The table below lists the minimum optical phonon frequency, maximum zone-centre phonon frequency without LO shift, mean nearest-neighbour distance and formation energy of 17 crystals that contain sodium, all calculated with SevenNet-l3i5 in SevenNet 0.13.0.

```json
[
  {"crystal": "NaScHf2O6 (I-42m)", "min. optical phonon at Γ (cm⁻¹)": -224, "max. phonon at Γ, no LO shift (cm⁻¹)": 818.0, "mean nearest-neighbour distance (Å)": 2.14, "formation energy (eV/atom)": -3.1280},
  {"crystal": "NaZr2BiO6 (P4/mmm)", "min. optical phonon at Γ (cm⁻¹)": -178, "max. phonon at Γ, no LO shift (cm⁻¹)": 747.4, "mean nearest-neighbour distance (Å)": 2.24, "formation energy (eV/atom)": -2.4157},
  {"crystal": "NaLaTiO4 (I4mm)", "min. optical phonon at Γ (cm⁻¹)": 63, "max. phonon at Γ, no LO shift (cm⁻¹)": 665.7, "mean nearest-neighbour distance (Å)": 2.07, "formation energy (eV/atom)": -2.9592},
  {"crystal": "Na2Mg2CS (P4mm)", "min. optical phonon at Γ (cm⁻¹)": 26, "max. phonon at Γ, no LO shift (cm⁻¹)": 476.7, "mean nearest-neighbour distance (Å)": 2.44, "formation energy (eV/atom)": -0.2593},
  {"crystal": "NaIn3P2Te2 (P-4m2)", "min. optical phonon at Γ (cm⁻¹)": 33, "max. phonon at Γ, no LO shift (cm⁻¹)": 317.9, "mean nearest-neighbour distance (Å)": 2.72, "formation energy (eV/atom)": -0.4102},
  {"crystal": "NaLaSn2O6 (I-42m)", "min. optical phonon at Γ (cm⁻¹)": -137, "max. phonon at Γ, no LO shift (cm⁻¹)": 719.0, "mean nearest-neighbour distance (Å)": 2.17, "formation energy (eV/atom)": -2.0856},
  {"crystal": "NaLiO2 (P6_3/mmc)", "min. optical phonon at Γ (cm⁻¹)": -32, "max. phonon at Γ, no LO shift (cm⁻¹)": 814.3, "mean nearest-neighbour distance (Å)": 1.94, "formation energy (eV/atom)": -1.0840},
  {"crystal": "Na3AsS4 (P-42_1c)", "min. optical phonon at Γ (cm⁻¹)": 16, "max. phonon at Γ, no LO shift (cm⁻¹)": 383.4, "mean nearest-neighbour distance (Å)": 2.47, "formation energy (eV/atom)": -0.7697},
  {"crystal": "NaLiSe2 (P6_3/mmc)", "min. optical phonon at Γ (cm⁻¹)": 23, "max. phonon at Γ, no LO shift (cm⁻¹)": 270.1, "mean nearest-neighbour distance (Å)": 2.72, "formation energy (eV/atom)": -0.8339},
  {"crystal": "NaYSi2O6 (P4/mmm)", "min. optical phonon at Γ (cm⁻¹)": 149, "max. phonon at Γ, no LO shift (cm⁻¹)": 878.7, "mean nearest-neighbour distance (Å)": 1.93, "formation energy (eV/atom)": -2.6706},
  {"crystal": "Na2PbO2 (I4/mmm)", "min. optical phonon at Γ (cm⁻¹)": -101, "max. phonon at Γ, no LO shift (cm⁻¹)": 437.6, "mean nearest-neighbour distance (Å)": 2.25, "formation energy (eV/atom)": -0.9657},
  {"crystal": "NaNb2CuO6 (R3)", "min. optical phonon at Γ (cm⁻¹)": 63, "max. phonon at Γ, no LO shift (cm⁻¹)": 827.5, "mean nearest-neighbour distance (Å)": 1.98, "formation energy (eV/atom)": -2.0899},
  {"crystal": "KNaNb2O6 (R3)", "min. optical phonon at Γ (cm⁻¹)": 24, "max. phonon at Γ, no LO shift (cm⁻¹)": 883.0, "mean nearest-neighbour distance (Å)": 2.06, "formation energy (eV/atom)": -2.4229},
  {"crystal": "NaLiTa2O6 (R32)", "min. optical phonon at Γ (cm⁻¹)": -121, "max. phonon at Γ, no LO shift (cm⁻¹)": 899.5, "mean nearest-neighbour distance (Å)": 2.04, "formation energy (eV/atom)": -2.6559},
  {"crystal": "NaSmO2 (P6_3/mmc)", "min. optical phonon at Γ (cm⁻¹)": -61, "max. phonon at Γ, no LO shift (cm⁻¹)": 579.1, "mean nearest-neighbour distance (Å)": 2.20, "formation energy (eV/atom)": -2.5376},
  {"crystal": "Na3CaYSe4 (P-43m)", "min. optical phonon at Γ (cm⁻¹)": 39, "max. phonon at Γ, no LO shift (cm⁻¹)": 240.9, "mean nearest-neighbour distance (Å)": 2.82, "formation energy (eV/atom)": -1.2804},
  {"crystal": "RbNaSe (half-Heusler)", "min. optical phonon at Γ (cm⁻¹)": 95, "max. phonon at Γ, no LO shift (cm⁻¹)": 108.1, "mean nearest-neighbour distance (Å)": 3.29, "formation energy (eV/atom)": -0.9760}
]
```

The mean nearest-neighbour distance and the maximum zone-centre phonon frequency without LO shift broadly run against each other here. Where the mean nearest-neighbour distance is larger, the maximum zone-centre phonon frequency without LO shift is mostly lower. Compare KNaNb2O6 with NaLiO2. Although KNaNb2O6 has a larger mean nearest-neighbour distance (2.06 Å versus 1.94 Å), its maximum zone-centre phonon frequency without LO shift is higher (883.0 cm⁻¹ versus 814.3 cm⁻¹). NaZr2BiO6 and NaLaTiO4 do not follow the tendency either. With 2.24 Å for NaZr2BiO6 and 2.07 Å for NaLaTiO4, the mean nearest-neighbour distance is larger for NaZr2BiO6, while the maximum zone-centre phonon frequency without LO shift is higher for NaZr2BiO6, at 747.4 cm⁻¹ against 665.7 cm⁻¹. Among these crystals, NaYSi2O6 has the smallest mean nearest-neighbour distance, 1.93 Å, while RbNaSe has the largest mean nearest-neighbour distance, 3.29 Å.

When reading the phonon frequencies below, treat any negative entry as an imaginary frequency, which tells us that the structure is not stable as it stands.